# Calculated maximum atomic spin moment and maximum gap near the Fermi level of point defects in crystals that contain sodium

The table brings together 10 point defects in crystals that contain sodium and their maximum atomic spin moment and maximum gap near the Fermi level, every figure the result of a calculation with PBE, run in VASP 6.6.1.

```
crystal,crystal structure,defect,max. spin moment of an atom (μB),max. gap near the Fermi level (eV)
NaNbO3,R3c,16.7% N,0.499,1.01
Na5AuSO2,P4/mmm,"Pb-doped, cell of 36 atoms",0.180,1.09
Cs2NaYF6,Fm-3m,"Cs vacancy, cell of 29 atoms",0.076,6.92
Na3BrO,Pm-3m,25% S,0.190,2.10
KNaH2S2,Pm,"H vacancy (site 2 of 2), cell of 35 atoms",0.444,2.60
Na2CO3,C2/m,"B-doped, cell of 48 atoms",0.245,3.72
Na3BN2,P2_1/c,"B vacancy, cell of 23 atoms",0.453,1.20
NaLiNb2O6,R3,25% Ti,0.151,2.92
KNaTiF6,F-43m,"Ba-doped, cell of 36 atoms",0.234,4.83
NaMnAs,P4/nmm,"Zn-doped, cell of 24 atoms",3.648,0.35
```

As a loose trend, the maximum atomic spin moment is smaller in those crystals whose maximum gap near the Fermi level is larger. One pair that breaks the pattern is the H vacancy in KNaH2S2 and Pb-doped Na5AuSO2. Although the H vacancy in KNaH2S2 has a larger maximum gap near the Fermi level (2.60 eV, compared with 1.09 eV for Pb-doped Na5AuSO2), its maximum atomic spin moment is larger (0.444 μB, compared with 0.180 μB). The same thing happens with B-doped Na2CO3 and Na3BrO with 25% S, whose maximum gaps near the Fermi level are 3.72 eV and 2.10 eV respectively. Despite the larger maximum gap near the Fermi level, B-doped Na2CO3 ends up with a maximum atomic spin moment of 0.245 μB, which is larger than the 0.190 μB of Na3BrO with 25% S. The Cs vacancy in Cs2NaYF6 has the largest maximum gap near the Fermi level in the table, 6.92 eV, and Zn-doped NaMnAs the smallest maximum gap near the Fermi level, 0.35 eV.